Here are 6 point defects in crystals that contain cobalt with their density of states near the Fermi level and maximum atomic spin moment. The values come from RPBE calculations run in SIESTA. Before these calculations, the structures had been relaxed with PBE.

```json
[
  {"crystal": "Co2Cu", "crystal structure": "I4/mmm", "defect": "Cu vacancy, cell of 26 atoms", "DOS within 0.4 eV of the Fermi level (states/eV per atom)": 1.0, "max. spin moment of an atom (μB)": 1.69},
  {"crystal": "AlFeCo2", "crystal structure": "P4/mmm", "defect": "25% Ge", "DOS within 0.4 eV of the Fermi level (states/eV per atom)": 0.4, "max. spin moment of an atom (μB)": 2.91},
  {"crystal": "Fe3Co4Ni5", "crystal structure": "Pmmm", "defect": "20% Ga", "DOS within 0.4 eV of the Fermi level (states/eV per atom)": 0.9, "max. spin moment of an atom (μB)": 2.71},
  {"crystal": "CaCo2As2", "crystal structure": "I4/mmm", "defect": "Co vacancy, cell of 24 atoms", "DOS within 0.4 eV of the Fermi level (states/eV per atom)": 0.7, "max. spin moment of an atom (μB)": 0.72},
  {"crystal": "CoRh", "crystal structure": "R-3m", "defect": "Co-on-Rh antisite, cell of 32 atoms", "DOS within 0.4 eV of the Fermi level (states/eV per atom)": 1.3, "max. spin moment of an atom (μB)": 1.95},
  {"crystal": "CoPtO2", "crystal structure": "R-3m", "defect": "25% Fe, −2.25% biaxial strain in the (0001) plane", "DOS within 0.4 eV of the Fermi level (states/eV per atom)": 0.4, "max. spin moment of an atom (μB)": 0.85}
]
```

Sorting by density of states near the Fermi level tells little about maximum atomic spin moment. The two look unrelated in this set. AlFeCo2 with 25% Ge has the largest maximum atomic spin moment in the table at 2.91 μB, and the Co vacancy in CaCo2As2 the smallest at 0.72 μB.